Calculations with r2SCAN+rVV10 in the unnamed plane-wave code gave the mean nearest-neighbour distance and density of 19 crystals that contain strontium, which are listed here. Unlike the other columns, the mean atomic mass follows directly from the formula. The results do not indicate which of these crystals can actually be made. Some of them have so far only been proposed on paper.

```
crystal             structure  mean atomic mass (u)  mean nearest-neighbour distance (Å)  density (g/cm³)
SrIrGe3                  I4mm                 99.55                                2.600              8.3
Sr2HfGeO6               Fm-3m                 52.24                                2.084              7.1
SrPdGe3                  I4mm                 82.39                                2.663              6.7
Sr2ZrHfO6               Fm-3m                 54.09                                2.228              6.4
Sr2CuTeO6                I4/m                 46.24                                2.067              6.2
Ba5SrGaBiO2              Pmm2                108.50                                2.881              5.8
SrNbO3       cubic perovskite                 45.70                                2.180              5.8
SrCu2O2              I4_1/amd                 49.34                                1.953              5.7
SrTiNiAs2               I-4m2                 68.80                                2.624              5.7
SrZr3O6                P4/mmm                 45.73                                2.205              5.5
SrNiO2                   Cmcm                 44.58                                2.038              5.4
Sr2MgMoO6                I4/m                 39.15                                2.063              5.3
SrCaZrSnO6              F-43m                 43.36                                2.195              5.3
Sr2ZrTiO6                P4mm                 41.03                                2.113              5.2
Sr2Ca2BiSbO              I4mm                 86.02                                2.772              5.1
SrNb6O16                 Amm2                 39.18                                1.962              5.1
SrO                 rock salt                 51.81                                2.570              5.1
BaSrCa2Sb2O              I4mm                 80.66                                2.794              4.6
BaSr3Si8                  R32                 52.07                                2.683              3.7
```

Where the mean atomic mass is higher, the mean nearest-neighbour distance is usually larger as well. The tendency does not hold for SrCu2O2 and Sr2ZrTiO6. Although SrCu2O2 has the higher mean atomic mass, 49.34 u compared with 41.03 u, its mean nearest-neighbour distance of 1.953 Å is smaller than the 2.113 Å of Sr2ZrTiO6. Likewise, Sr2HfGeO6 has a higher mean atomic mass than SrZr3O6 (52.24 u and 45.73 u, respectively), while the mean nearest-neighbour distance of Sr2HfGeO6 (2.084 Å) is smaller than that of SrZr3O6 (2.205 Å).